**Crystals of four elements and their degree of spin polarisation near the Fermi level, net spin moment per atom and volume per atom**

Calculations with PBE in VASP provide the degree of spin polarisation near the Fermi level, net spin moment per atom and volume per atom of 8 crystals of four elements, which are given in the table below.

<table>
<tr><th>crystal</th><th>structure</th><th>degree of spin polarisation (%)</th><th>net moment per atom (μB)</th><th>volume per atom (Å³)</th></tr>
<tr><td>LaTiRu2O6</td><td>R3</td><td>72.28</td><td>0.1</td><td>12.047</td></tr>
<tr><td>TiNbVN3</td><td>Imm2</td><td>14.44</td><td>0.1</td><td>9.780</td></tr>
<tr><td>FeCoSiGe</td><td>P4mm</td><td>17.61</td><td>0.1</td><td>11.540</td></tr>
<tr><td>Ca2AgOsO6</td><td>Fm-3m</td><td>65.73</td><td>0.1</td><td>13.865</td></tr>
<tr><td>CeTiSO2</td><td>P4/mmm</td><td>71.96</td><td>0.2</td><td>15.064</td></tr>
<tr><td>Zn2Co6BN</td><td>P4/mmm</td><td>33.66</td><td>0.3</td><td>10.606</td></tr>
<tr><td>NaLiMn2S4</td><td>Pm</td><td>99.99</td><td>1.0</td><td>21.832</td></tr>
<tr><td>Mn2ZnCdO4</td><td>P4/mmm</td><td>78.92</td><td>1.2</td><td>11.725</td></tr>
</table>

On the whole, the crystals with the larger volume per atom are also those with the higher degree of spin polarisation near the Fermi level. An exception is Ca2AgOsO6. Its volume per atom of 13.865 Å³ exceeds the 11.725 Å³ of Mn2ZnCdO4, but its degree of spin polarisation near the Fermi level, 65.73 %, is lower than that of Mn2ZnCdO4, 78.92 %. The volume per atom of FeCoSiGe, 11.540 Å³, lies close to that of Mn2ZnCdO4, 11.725 Å³. The degree of spin polarisation near the Fermi level, however, is 17.61 % for FeCoSiGe and 78.92 % for Mn2ZnCdO4. Volumes calculated with PBE are usually slightly larger than measured ones, so the densities come out slightly too low. These calculations do not determine whether every crystal listed can be made. Several exist only on paper.